## Arsenic-doped crystals that contain selenium and their calculated substitution energy and distance to the site's neighbours

For 7 arsenic-doped crystals that contain selenium, the substitution energy and distance to the site's neighbours given below were calculated at the optB88-vdW level using CP2K.

<table>
<tr><th>crystal</th><th>crystal structure</th><th>defect</th><th>substitution energy (eV)</th><th>mean distance to neighbours (Å)</th></tr>
<tr><td>W3MoTe4Se4</td><td>Pm</td><td>As-doped, cell of 24 atoms</td><td>0.5</td><td>2.64</td></tr>
<tr><td>PtSn2Se5S</td><td>P3m1</td><td>As-doped, cell of 36 atoms</td><td>0.6</td><td>2.58</td></tr>
<tr><td>Hf2TeSe2S</td><td>P3m1</td><td>As-doped, cell of 24 atoms</td><td>0.8</td><td>2.67</td></tr>
<tr><td>Sb2TeSe2</td><td>R3m</td><td>As-doped, cell of 35 atoms</td><td>1.2</td><td>2.99</td></tr>
<tr><td>WMoTeSe3</td><td>Cm</td><td>As-doped, cell of 24 atoms</td><td>1.4</td><td>2.55</td></tr>
<tr><td>HfTaSe4</td><td>P-3m1</td><td>As-doped, cell of 24 atoms</td><td>1.8</td><td>2.65</td></tr>
<tr><td>Hf3Se5S</td><td>–</td><td>As-doped, sheet, cell of 36 atoms</td><td>2.7</td><td>2.65</td></tr>
</table>

The distance to the site's neighbours and the substitution energy of these crystals do not appear to be related in any systematic way. Defect energies are stated for neutral defects, with atoms exchanged with the pure elements.